Outward shift of the neighbours, maximum shift of a host atom and defect formation energy computed for a set of nitrogen vacancies in crystals that contain nitrogen

The table lists the outward shift of the neighbours, maximum shift of a host atom and defect formation energy of 13 nitrogen vacancies in crystals that contain nitrogen, calculated with PET-OMat-S in UPET.

```
crystal,crystal structure,defect,mean outward shift of neighbours (Å),max. shift of a host atom (Å),defect formation energy (eV)
Al4PN3,P3m1,"N vacancy (site 1 of 3), cell of 31 atoms",-0.003,0.06,5.03
Zr3Ti5N4,Amm2,"N vacancy (next to 4 Ti and 2 Zr), cell of 23 atoms",0.056,0.13,4.08
AlBN2,P3m1,"N vacancy (1-fold site), cell of 35 atoms",0.272,0.27,3.50
Li12WMoN8,P-4m2,"N vacancy (next to 6 Li and 1 Mo), cell of 43 atoms",0.107,0.16,3.10
ScAlGaN3,Imm2,"N vacancy (site 2 of 3), cell of 29 atoms",0.011,0.14,3.05
Sc3Ga2N5,C2/m,"N vacancy (site 3 of 3), cell of 29 atoms",0.001,0.14,2.92
ScAlN2,P-6m2,"N vacancy (next to 2 Al and 3 Sc), cell of 47 atoms",0.006,0.16,2.88
Ga5InN6,Cm,"N vacancy (site 2 of 6), cell of 35 atoms",0.007,0.03,2.84
AlGa3In2N6,P3m1,"N vacancy (site 1 of 6), cell of 47 atoms",-0.013,0.21,2.13
Ge3N4,P6_3/m,"N vacancy (site 1 of 2), cell of 41 atoms",-0.077,0.09,2.13
YMo4N5,P4/mmm,"N vacancy (4-fold site), cell of 29 atoms",-0.152,0.15,1.66
ScInN2,P2/m,"N vacancy (site 4 of 4), cell of 23 atoms",-0.017,0.17,1.63
TaW2N3,R32,"N vacancy, cell of 23 atoms",-0.029,0.07,1.59
```

The values of defect formation energy span from 5.03 eV for the N vacancy in Al4PN3 down to 1.59 eV for the N vacancy in TaW2N3. In general, the outward shift of the neighbours is larger where the defect formation energy is higher. Compared with the N vacancy in ScAlGaN3, the N vacancy in Al4PN3 goes against the tendency. Its defect formation energy is higher (5.03 eV against 3.05 eV), but its outward shift of the neighbours is smaller (-0.003 Å against 0.011 Å). The N vacancy in Sc3Ga2N5 and the N vacancy in Ga5InN6 also depart from the tendency. Although the N vacancy in Sc3Ga2N5 has the higher defect formation energy of the two (2.92 eV against 2.84 eV), its outward shift of the neighbours of 0.001 Å is smaller than the 0.007 Å found for the N vacancy in Ga5InN6.